For each of 9 crystals that contain bromine, the electronic permittivity, static permittivity, volume per atom and band gap were calculated using r2SCAN as implemented in the unnamed code, and the results are collected in the following table.

| crystal | structure | electronic relative permittivity | static relative permittivity | volume per atom (Å³) | band gap (eV) |
|---|---|---|---|---|---|
| RbBr | rock salt | 2.41 | 4.8 | 41.526 | 4.9 |
| CsBr | CsCl type | 2.86 | 7.2 | 40.411 | 5.2 |
| Cs2ZrBr6 | Fm-3m | 3.22 | 6.6 | 36.901 | 3.2 |
| K2Na3Br5 | I4/mmm | 2.59 | 8.1 | 30.594 | 4.8 |
| Cd3Br4F2 | I4/mmm | 3.04 | 13.5 | 30.110 | 2.6 |
| Bi2IBrO2 | Pmn2_1 | 6.29 | 31.2 | 24.481 | 2.4 |
| Ag2BrCl | P4/mmm | 4.87 | 13.1 | 22.806 | 1.2 |
| Li2BrCl | P4/mmm | 3.02 | 38.7 | 18.715 | 6.4 |
| Li4BrCl3 | Pm-3m | 2.92 | 18.1 | 17.729 | 6.8 |

Crystals with a larger volume per atom generally have a lower static permittivity, although the trend is not without exceptions. CsBr and Cs2ZrBr6 depart from this trend: CsBr has the larger volume per atom (40.411 Å³ against 36.901 Å³), yet its static permittivity is higher (7.2 against 6.6). Taking the 3 entries that contain chlorine separately, we obtain a mean volume per atom of 19.750 Å³, against 34.004 Å³ for the rest of the table. The values of volume per atom span the interval between 17.729 Å³, for Li4BrCl3, and 41.526 Å³, for RbBr.